The table below lists 13 films that contain chlorine with their band gap, mean nearest-neighbour distance and electron affinity, all of them calculated with PBEsol in GPAW.

\begin{tabular}{lrrrrr}
\hline
crystal & crystal structure & film & band gap (eV) & mean nearest-neighbour distance (Å) & electron affinity (eV) \\
\hline
Ge4Cl(111) & – & 13 Å, H-capped, Cl at the surface & 0.22 & 2.340 & 5.7 \\
AgCl(001) & rock salt & 10.9 Å & 0.92 & 2.701 & 4.5 \\
CsICl2(10-10) & R-3m & 5.4 Å & 2.02 & 2.777 & 3.8 \\
BaCl2(001) & Pnma & 9.4 Å & 5.27 & 3.025 & 1.6 \\
RbKCl2(11-20) & R-3m & 6.8 Å & 4.11 & 3.108 & 1.5 \\
PbCl2(110) & fluorite & 7.3 Å & 3.00 & 2.909 & 3.4 \\
Sr3Cl2F4(111) & – & 10 Å, Cl at the surface & 5.34 & 2.569 & 3.3 \\
CuCl(11-20) & wurtzite & 3.7 Å & 1.66 & 2.203 & 3.2 \\
KAuCl2(001) & – & 12 Å, Au at the surface & 0.70 & 2.672 & 6.0 \\
CaCl2(010) & Pnnm & 16.0 Å & 5.22 & 2.689 & 2.6 \\
CsRbCl2(110) & P4/mmm & 10.1 Å & 4.61 & 3.301 & 1.2 \\
KClO4(001) & Pnma & 7.3 Å & 5.75 & 1.685 & 1.8 \\
RbK2Cl3(010) & Immm & 12.7 Å & 4.94 & 3.131 & 1.2 \\
\hline
\end{tabular}

Looking across the table, a larger electron affinity tends to come with a smaller band gap. Compare Sr3Cl2F4(111) with RbKCl2(11-20). The electron affinity is larger for Sr3Cl2F4(111) (3.3 eV against 1.5 eV), but the band gap of Sr3Cl2F4(111) is larger (5.34 eV against 4.11 eV). Of all the crystals here, the band gap is largest for KClO4(001) (5.75 eV) and smallest for Ge4Cl(111) (0.22 eV).